Calculated work function and density of states near the Fermi level for films that contain nickel

The table below lists the work function and density of states near the Fermi level of 11 films that contain nickel, all calculated with LDA in SIESTA. Before these calculations, the structures had been relaxed with a different method, PBE.

| crystal | crystal structure | film | work function (eV) | DOS within 0.2 eV of the Fermi level (states/eV per atom) |
|---|---|---|---|---|
| FeNiPt2(110) | P4/mmm | 5.8 Å | 5.29 | 1.45 |
| ZrAlNi(10-10) | P-62m | 6.0 Å | 3.41 | 0.93 |
| FeNiPt(11-20) | P3m1 | 5.3 Å | 4.70 | 1.16 |
| NiBi2(001) | C2/m | 16.4 Å | 4.17 | 0.55 |
| Ni2AgAu(010) | C2/m | 8.3 Å | 4.70 | 1.29 |
| MnNi2Sn(110) | Heusler | 8.6 Å | 4.50 | 0.67 |
| CoNiPt2Si2(11-20) | R3m | 5.8 Å | 5.06 | 0.83 |
| Ni2SiGe(010) | Pmc2_1 | 11.5 Å | 4.46 | 0.51 |
| AlNiCu(100) | Imm2 | 6.8 Å | 4.24 | 0.58 |
| Al2CoNi(100) | P2_1 | 13.8 Å | 4.60 | 0.69 |
| Fe2NiNO(110) | I4mm | 7.9 Å | 4.71 | 1.04 |

Of all the crystals listed, FeNiPt2(110) has the highest density of states near the Fermi level (1.45 states/eV per atom) and Ni2SiGe(010) the lowest (0.51 states/eV per atom). As a rule, though not a strict one, the crystals with a higher density of states near the Fermi level are also those with a larger work function. ZrAlNi(10-10) does not fit this tendency: its density of states near the Fermi level is higher than that of MnNi2Sn(110) (0.93 states/eV per atom against 0.67 states/eV per atom), yet its work function is smaller (3.41 eV against 4.50 eV). Among the crystals, 3 contain iron. Their mean density of states near the Fermi level is 1.22 states/eV per atom, whereas that of the others is 0.76 states/eV per atom.